## Niobium-doped crystals: density of states near the Fermi level and substitution energy

We calculated the density of states near the Fermi level and substitution energy of 11 niobium-doped crystals with PBE, using CP2K 2026.2, and collected the results in the table.

```
crystal    crystal structure                                                                defect  DOS within 0.4 eV of the Fermi level (states/eV per atom)  substitution energy (eV)
ReMoO6                  P4mm                                            Nb-doped, cell of 32 atoms                                                       0.16                     -1.94
MoSiGe                  I4mm                                            Nb-doped, cell of 27 atoms                                                       0.23                     -0.34
TaSiC2                  P3m1  Nb-doped, +1.5% biaxial strain in the (0001) plane, cell of 32 atoms                                                       0.24                      0.12
TiTaWC3                 I4mm                                            Nb-doped, cell of 30 atoms                                                       0.33                      0.39
ZrTi3Si4                  Pm                                            Nb-doped, cell of 32 atoms                                                       0.40                      0.28
TaVC2                   R-3m                                            Nb-doped, cell of 28 atoms                                                       0.44                      0.37
Zr2Hf2N3                 R3m                                            Nb-doped, cell of 28 atoms                                                       0.47                      1.68
TaW2Mo2N5              P-6m2                                            Nb-doped, cell of 40 atoms                                                       0.49                     -2.23
Zr3Ti2Si3           P6_3/mcm                                            Nb-doped, cell of 32 atoms                                                       0.63                      0.58
Ti4Al3Ga                Pmmm                                            Nb-doped, cell of 32 atoms                                                       0.82                      0.19
Sc3Ta3Cd2              P-4m2                                            Nb-doped, cell of 32 atoms                                                       0.92                     -0.13
```

Start with the extremes: the density of states near the Fermi level is highest for Nb-doped Sc3Ta3Cd2, at 0.92 states/eV per atom, and lowest for Nb-doped ReMoO6, at 0.16 states/eV per atom. The density of states near the Fermi level does not follow the substitution energy in any clear way here. Averaged over the 3 crystals that contain molybdenum, the density of states near the Fermi level is 0.29 states/eV per atom. The remaining crystals average 0.53 states/eV per atom. All defects here are neutral. Their energies assume that atoms are exchanged with the pure elements.